For 10 films with (10-11) faces I calculated the band gap, electron affinity and ionisation energy with HSE06, running the calculations in the unnamed plane-wave code. The table lists the results.

\begin{tabular}{lrrrrr}
\hline
crystal & crystal structure & film & band gap (eV) & electron affinity (eV) & ionisation energy (eV) \\
\hline
MgZn2N2(10-11) & P-3m1 & 10.2 Å & 1.22 & 2.981 & 4.2 \\
Si(10-11) & P6\_3/mmc & 7.3 Å, H-capped & 1.70 & 3.459 & 5.2 \\
SrMg2As2(10-11) & P-3m1 & 6.8 Å & 2.18 & 2.059 & 4.2 \\
GeO2(10-11) & P3\_121 & 6.9 Å & 3.42 & 5.410 & 8.8 \\
ZnGeO3(10-11) & R-3 & 12.4 Å & 3.60 & 4.565 & 8.2 \\
CaSnO3(10-11) & R-3 & 13.6 Å & 3.75 & 2.296 & 6.1 \\
CoAs2O6(10-11) & P-31m & 6.1 Å & 3.77 & 4.647 & 8.4 \\
Hf2CN4(10-11) & P-3m1 & 8.5 Å & 3.95 & 2.276 & 6.2 \\
MgGeO3(10-11) & R-3 & 16.4 Å & 4.34 & 2.699 & 7.0 \\
TiZnO3(10-11) & R-3 & 12.5 Å & 4.68 & 3.073 & 7.8 \\
\hline
\end{tabular}

Averaged over the 6 crystals that contain oxygen, the ionisation energy is 7.7 eV. For the rest it is 5.0 eV. Most crystals with a higher ionisation energy also come out with a larger electron affinity. Against this tendency, the electron affinity of Hf2CN4(10-11) (2.276 eV) is smaller than that of MgZn2N2(10-11) (2.981 eV), although Hf2CN4(10-11) has a higher ionisation energy (6.2 eV against 4.2 eV).